The table below lists 6 crystals that contain oxygen with their density, effective hole mass, effective electron mass and band gap. All of these values come from vdW-DF-C09 calculations run in SIESTA.

```
crystal  structure  density (g/cm³)  hole mass (mₑ)  electron mass (mₑ)  band gap (eV)
Ge2SnO6       C2/c             5.08             2.6               0.295            1.6
PtO2     CdI2 type            11.33             2.1               0.795            1.2
SnSiO4      Pmn2_1             5.76             1.9               0.281            1.6
Mg3ZnO4       C2/m             4.39             1.2               0.303            3.2
LiScO2    P6_3/mmc             2.79             1.1               0.559            3.7
ScAlO3         R3c             4.06             1.1               3.284            4.7
```

The density spans from 2.79 g/cm³ for LiScO2 up to 11.33 g/cm³ for PtO2. Roughly speaking, the crystals with the higher density are the ones with the smaller band gap, though there are exceptions. Not every pair fits. For ScAlO3 the density is 4.06 g/cm³ and for LiScO2 it is 2.79 g/cm³, so ScAlO3 is ahead there. Its band gap, however, is larger: 4.7 eV for ScAlO3, 3.7 eV for LiScO2.